Crystals of space group Fd-3m: lattice parameter a and transverse speed of sound

With UPET, the lattice parameter a and transverse speed of sound were computed at the PET-MAD-S 1.6+D3(BJ) level for 6 crystals of space group Fd-3m, which are collected in the following table.

\begin{tabular}{lrr}
\hline
crystal & a (Å) & transverse speed of sound (km/s) \\
\hline
Si3N4 & 7.700 & 8.0 \\
Ge3N4 & 8.180 & 5.1 \\
Sn3N4 & 9.009 & 3.7 \\
Zr3N4 & 9.096 & 4.1 \\
TaAgO3 & 10.381 & 2.8 \\
AgNbO3 & 10.387 & 2.9 \\
\hline
\end{tabular}

Among the listed crystals, the transverse speed of sound of Si3N4 is highest and that of TaAgO3 is lowest, with 8.0 km/s and 2.8 km/s respectively. Crystals with a higher transverse speed of sound tend to have a smaller lattice parameter a.

An exception to this tendency is Zr3N4: its transverse speed of sound is higher than that of Sn3N4 (4.1 km/s against 3.7 km/s), yet its lattice parameter a is larger (9.096 Å against 9.009 Å). The series Si3N4 8.0 km/s, Ge3N4 5.1 km/s, Sn3N4 3.7 km/s differs only in one element, taken from successive periods of the same group. The transverse speed of sound becomes smaller at every step.